Calculated Fermi velocity and density of states near the Fermi level of crystals that contain zirconium

For 9 crystals that contain zirconium, the Fermi velocity and density of states near the Fermi level were calculated with WC using FLEUR, and the results are collected in the table below. The crystal structures were relaxed beforehand with PBE. The mean atomic mass is derived from the formula alone and is included for reference.

```
crystal	structure	mean Fermi velocity (×10⁵ m/s)	mean atomic mass (u)	DOS within 0.2 eV of the Fermi level (states/eV per atom)
Zr2HfAl	Heusler	2.5	97	1.40
Zr3Al	Cu3Au type	3.2	75	0.75
ZrH	P4_2/mmc	3.5	46	0.55
ZrWGe2	Immm	5.8	105	0.52
ZrH2	fluorite	2.6	31	0.47
ZrHfCN	P3m1	5.0	74	0.32
Zr2CN	P4/mmm	7.9	52	0.26
Zr2CN	R-3m	8.1	52	0.25
ZrOs	CsCl type	9.1	141	0.20
```

There is a broad tendency for a higher density of states near the Fermi level to go with a lower Fermi velocity. The tendency does not hold for ZrH and ZrH2. The density of states near the Fermi level is 0.55 states/eV per atom for ZrH and 0.47 states/eV per atom for ZrH2, while the Fermi velocity is 3.5 ×10⁵ m/s and 2.6 ×10⁵ m/s respectively, so the Fermi velocity of ZrH is higher. For the 3 entries that contain carbon, the mean density of states near the Fermi level comes to 0.28 states/eV per atom. For all other entries it is 0.65 states/eV per atom. Zr2HfAl tops the table for density of states near the Fermi level with 1.40 states/eV per atom, while ZrOs comes last with 0.20 states/eV per atom.